## Calculated formation energies of crystals that contain gallium

The table below gives the formation energies of 10 crystals that contain gallium, which I calculated with PBEsol in Quantum ESPRESSO. The mean atomic mass is not a calculated result but follows directly from the formula.

```
crystal      structure  formation energy (eV/atom)  mean atomic mass (u)
GaCo         CsCl type                       -0.31                    64
YGaSbP            Pmm2                       -0.37                    78
GaInSbAs        Pmn2_1                       -0.14                    95
Al4GaSb2As3      I-4m2                       -0.28                    65
GaB3P4            Amm2                       -0.21                    28
Sc2AlGaO6        P-6m2                       -3.07                    28
Cr3GaP           Pm-3m                        0.45                    51
Al3GaSb3As          Cm                       -0.17                    74
VGa2            P6_222                       -0.06                    63
GaB5As3N3           Cm                       -0.08                    33
```

I find the largest value of formation energy for Cr3GaP, 0.45 eV/atom, and the smallest for Sc2AlGaO6, -3.07 eV/atom. There is no evident tendency linking formation energy and mean atomic mass among these entries. I find a mean formation energy of -1.17 eV/atom for the 3 crystals that contain aluminium and of -0.10 eV/atom for the remainder.